# Calculated density of states near the Fermi level, surface energy and maximum atomic spin moment of films with (001) faces

Calculated values of the density of states near the Fermi level, surface energy and maximum atomic spin moment follow for 7 films with (001) faces. The method is PBEsol, and the program is GPAW.

```
crystal        crystal structure    film  DOS within 0.2 eV of the Fermi level (states/eV per atom)  surface energy (J/m²)  max. spin moment of an atom (μB)
Co(001)                      fcc  12.1 Å                                                       1.14                  2.957                             1.835
FeCo4(001)                  C2/m  15.8 Å                                                       1.04                  2.956                             2.464
FeCo(001)                   Cmme   7.9 Å                                                       1.35                  2.890                             2.559
FeNi(001)                   Pmma  12.9 Å                                                       0.80                  2.410                             2.797
CoRuSiGe(001)               P2_1   4.7 Å                                                       0.92                  2.057                             0.770
MnAu2(001)                I4/mmm   8.7 Å                                                       0.58                  1.596                             3.879
TiCr2S4(001)                C2/m  10.6 Å                                                       0.70                  0.423                             1.444
```

The highest surface energy belongs to Co(001) (2.957 J/m²), the lowest surface energy to TiCr2S4(001) (0.423 J/m²). In most cases, a crystal whose density of states near the Fermi level is higher also has a higher surface energy. Compare FeCo(001) with Co(001): the density of states near the Fermi level is 1.35 states/eV per atom and 1.14 states/eV per atom, so FeCo(001) has the higher density of states near the Fermi level. The surface energy of FeCo(001) (2.890 J/m²) is nevertheless lower than that of Co(001) (2.957 J/m²). For the 4 crystals that contain cobalt, the surface energy averages 2.715 J/m², compared with 1.476 J/m² for all others.